### Table of calculated minimum direct gap and ionisation energy for films with (11-20) faces

For 12 films with (11-20) faces, the minimum direct gap and ionisation energy were calculated with LDA. The calculations were performed with VASP 6.6.1, and the results are collected in the table.

```
crystal              crystal structure                    film  minimum direct gap (eV)  ionisation energy (eV)
SnC(11-20)                    wurtzite         3.5 Å, H-capped                      4.0                     5.6
Si(11-20)                     P6_3/mmc         9.5 Å, H-capped                      1.5                     4.9
Ga2SbAs(11-20)                       –  8 Å, As at the surface                      1.2                     5.2
GaAl3As4(11-20)                    R3m                  10.0 Å                      1.1                     5.4
Al2Ga5In3N10(11-20)                  –  8 Å, Al at the surface                      1.1                     5.8
InAgAsI(11-20)                     R3m                   4.3 Å                      1.8                     5.5
MgCdTe2(11-20)                    P3m1                   9.1 Å                      2.0                     5.8
Ba2PCl(11-20)                     R-3m                   9.1 Å                      1.0                     3.2
AlGa2Sb3(11-20)                   P3m1                   4.3 Å                      1.3                     5.1
Sr2CaF6(11-20)                   P-3m1                   5.9 Å                      5.5                     6.6
GaInSb2(11-20)                     R3m                   8.9 Å                      0.9                     4.8
YScAlN3(11-20)                    P3m1                   4.7 Å                      0.6                     3.7
```

Of the crystals listed, Sr2CaF6(11-20) has the highest ionisation energy (6.6 eV) and Ba2PCl(11-20) the lowest ionisation energy (3.2 eV). The minimum direct gaps and ionisation energies in the table are broadly correlated: crystals with a larger minimum direct gap mostly show a higher ionisation energy. One deviation from the trend is found when Si(11-20) is compared with Al2Ga5In3N10(11-20): with a larger minimum direct gap (1.5 eV against 1.1 eV), Si(11-20) nevertheless has an ionisation energy that is lower (4.9 eV against 5.8 eV).